**Calculated elastic constant C12 and density across crystals that contain bismuth**

We compute the elastic constant C12 and density of 10 crystals that contain bismuth with WC, using SIESTA, and collect the results in the table.

| crystal | structure | C12 (GPa) | density (g/cm³) |
|---|---|---|---|
| AlBiO3 | R-3c | 176.55 | 8.7 |
| Si3Bi4 | P-43m | 33.20 | 7.0 |
| CaMg2Bi2 | P-3m1 | 26.71 | 5.6 |
| Cs2AuBiBr6 | P4/mmm | 11.85 | 5.3 |
| Cs2AgBiBr6 | Fm-3m | 15.52 | 5.0 |
| AlGaBi2 | P3m1 | 31.46 | 6.6 |
| BaAgBi | P6_3/mmc | 39.09 | 7.8 |
| CuBiNF | P3m1 | 50.22 | 7.5 |
| AlFeBi2O6 | R3 | 136.02 | 8.4 |
| InBi | P4/nmm | 41.72 | 9.0 |

Crystals with a higher density mostly have a higher elastic constant C12 as well. InBi and AlFeBi2O6 run against this tendency: InBi has the higher density of the two (9.0 g/cm³ against 8.4 g/cm³), yet its elastic constant C12, 41.72 GPa, is lower than that of AlFeBi2O6, 136.02 GPa. Averaged over the 3 crystals that contain aluminium, the elastic constant C12 comes to 114.68 GPa, against 31.19 GPa for the rest. The elastic constant C12 reaches its maximum for AlBiO3 (176.55 GPa) and its minimum for Cs2AuBiBr6 (11.85 GPa).